**Computed band gap, formation energy and density of states near the Fermi level of crystals of space group Pm**

The table covers 7 crystals of space group Pm. Their band gap, formation energy and density of states near the Fermi level were not measured but calculated, using LAK as implemented in VASP. The column of mean atomic mass was derived from the chemical formula alone and was not calculated.

| crystal | band gap (eV) | formation energy (eV/atom) | mean atomic mass (u) | DOS within 0.2 eV of the Fermi level (states/eV per atom) |
|---|---|---|---|---|
| TiPt3Si4 | 0.0 | −0.5464 | 93.18 | 0.483 |
| ZrTa3Si4 | 0.0 | −0.4938 | 93.30 | 0.450 |
| TiTaSiGe | 0.0 | −0.3925 | 82.38 | 0.500 |
| ZrNb3Si4 | 0.0 | −0.6359 | 60.29 | 0.484 |
| PdPtIr2Si4 | 0.0 | −0.6399 | 99.78 | 0.158 |
| ZrTiSiGe | 0.0 | −0.6867 | 59.95 | 0.258 |
| ZrTi3Si4 | 0.0 | −0.7407 | 43.40 | 0.276 |

Where the formation energy was higher, the density of states near the Fermi level was mostly higher too. Not every pair followed it. ZrTa3Si4 had a higher formation energy than ZrNb3Si4 (−0.4938 eV/atom against −0.6359 eV/atom), but a density of states near the Fermi level of 0.450 states/eV per atom, which was lower than the 0.484 states/eV per atom of ZrNb3Si4. A close match in formation energy (−0.6359 eV/atom for ZrNb3Si4, −0.6399 eV/atom for PdPtIr2Si4) did not carry over to the density of states near the Fermi level, which was 0.484 states/eV per atom and 0.158 states/eV per atom respectively.